### Crystals that contain tin compared by band gap and maximum zone-centre phonon frequency without LO shift

These 6 crystals that contain tin are listed with their band gap and maximum zone-centre phonon frequency without LO shift, which we calculated with PBE+D3(BJ) in GPAW 26.7.0.

\begin{tabular}{lrr}
\hline
crystal & band gap (eV) & max. phonon at Γ, no LO shift (cm⁻¹) \\
\hline
SnSb (rock salt) & 0.000 & 89.2 \\
SnPbSbP (R3m) & 0.384 & 349.5 \\
ZrSnS4 (P-3m1) & 0.745 & 354.3 \\
CuSn2 (fluorite) & 0.000 & 135.8 \\
HfSnSe2S2 (P2/m) & 0.000 & 304.2 \\
SnSeS (P2/m) & 0.730 & 304.3 \\
\hline
\end{tabular}

On the whole, the crystals with a larger band gap are also the ones with a higher maximum zone-centre phonon frequency without LO shift. SnSeS breaks this: its band gap is larger than that of SnPbSbP, 0.730 eV against 0.384 eV, yet its maximum zone-centre phonon frequency without LO shift is lower, 304.3 cm⁻¹ against 349.5 cm⁻¹. Split the table: the 3 crystals that contain sulfur average 0.492 eV in band gap, the remaining ones 0.128 eV.

With PBE+D3(BJ), calculated band gaps tend to come out smaller than the measured values.